Calculations with PET-OMAD-S in UPET gave the Debye temperature, estimated Vickers hardness and linear thermal expansion coefficient at 300 K shown here. The table contains 8 crystals that contain gallium.

```
crystal	structure	elastic Debye temperature (K)	estimated Vickers hardness (GPa)	linear thermal expansion at 300 K (×10⁻⁶/K)
GaIn2SbAs2	I-4m2	220	3	5.74
Al2GaSb2As	I-4m2	283	4	4.91
GaInP2	P3m1	325	5	4.41
Al2GaAs3	P3m1	343	6	4.37
Ga2BSbAs2	I-4m2	317	6	6.79
AlGa2P3	P3m1	428	7	3.87
Ga3BP4	P-43m	460	8	4.20
GaBPN	P3m1	720	17	4.07
```

The linear thermal expansion coefficient at 300 K and the Debye temperature tend to move in opposite directions. Where the linear thermal expansion coefficient at 300 K is larger, the Debye temperature is mostly lower. Ga2BSbAs2 and GaIn2SbAs2 form an exception. The linear thermal expansion coefficient at 300 K of Ga2BSbAs2 is 6.79 ×10⁻⁶/K, against 5.74 ×10⁻⁶/K for GaIn2SbAs2. The Debye temperature of Ga2BSbAs2 is 317 K, which is higher than the 220 K of GaIn2SbAs2. Among the crystals, 3 contain antimony. Their mean linear thermal expansion coefficient at 300 K is 5.81 ×10⁻⁶/K, against 4.18 ×10⁻⁶/K for the rest.